The table that follows reports the Debye temperature, formation energy, mean nearest-neighbour distance and Poisson's ratio of 8 crystals of two elements, each calculated with PBEsol in VASP.

```
crystal            elastic Debye temperature (K)  formation energy (eV/atom)  mean nearest-neighbour distance (Å)  Poisson's ratio
Ni7Si4 (P-6m2)                            473.99                      -0.551                                2.289             0.35
Nb3Pt (Pm-3n)                             360.06                      -0.427                                2.640             0.32
VRh3 (Cu3Au type)                         555.37                      -0.396                                2.655             0.24
Mg2Sb (I4/mmm)                            229.45                      -0.294                                2.944             0.36
InTe (Pnnm)                               198.49                      -0.270                                2.864             0.29
InAs (Immm)                               234.34                      -0.064                                2.827             0.33
PtBi (CsCl type)                          142.73                      -0.029                                3.003             0.42
InCo (CsCl type)                          322.75                       0.087                                2.664             0.34
```

In general, the mean nearest-neighbour distance is smaller where the Debye temperature is higher, although the trend is not strict. Compare VRh3 with Ni7Si4. The Debye temperature is higher for VRh3 (555.37 K against 473.99 K), but the mean nearest-neighbour distance of VRh3 is larger (2.655 Å against 2.289 Å). The highest Debye temperature in the table belongs to VRh3 (555.37 K), and the lowest belongs to PtBi (142.73 K).